For this report I calculated the refractive index and density of 13 crystals of space group C2/m, using PBEsol in the unnamed code, and the results are gathered in the table below. The mean atomic mass was not calculated but simply worked out from each formula.

\begin{tabular}{lrrr}
\hline
crystal & mean atomic mass (u) & long-wavelength refractive index & density (g/cm³) \\
\hline
KTlO & 86 & 2.3 & 6.2 \\
Ba2Ag2O3 & 77 & 2.2 & 5.8 \\
Ba2YTaO6 & 64 & 2.2 & 7.2 \\
LaYO3 & 55 & 2.2 & 6.2 \\
Ca2Mg4Te3S3 & 55 & 2.6 & 3.9 \\
LaY2Cu3O6 & 50 & 2.2 & 5.3 \\
YGa4N5 & 44 & 3.0 & 6.9 \\
Sr2Nb2O7 & 43 & 1.9 & 4.1 \\
Na3Y2ScO6 & 32 & 1.9 & 4.1 \\
Na3ClF2 & 24 & 1.5 & 2.5 \\
MgZn2C3N6 & 23 & 2.1 & 3.6 \\
MgP2O6 & 20 & 1.7 & 2.9 \\
Li2CO3 & 12 & 1.6 & 2.3 \\
\hline
\end{tabular}

Looking at the refractive index, the two ends of the range are YGa4N5 at 3.0 and Na3ClF2 at 1.5. On the whole, crystals with a higher refractive index also have a higher mean atomic mass, although the pattern is not perfect. YGa4N5 and Ba2Ag2O3 are a case where the tendency fails, since YGa4N5 has the higher refractive index (3.0 compared with 2.2) but a mean atomic mass that is lower (44 u compared with 77 u).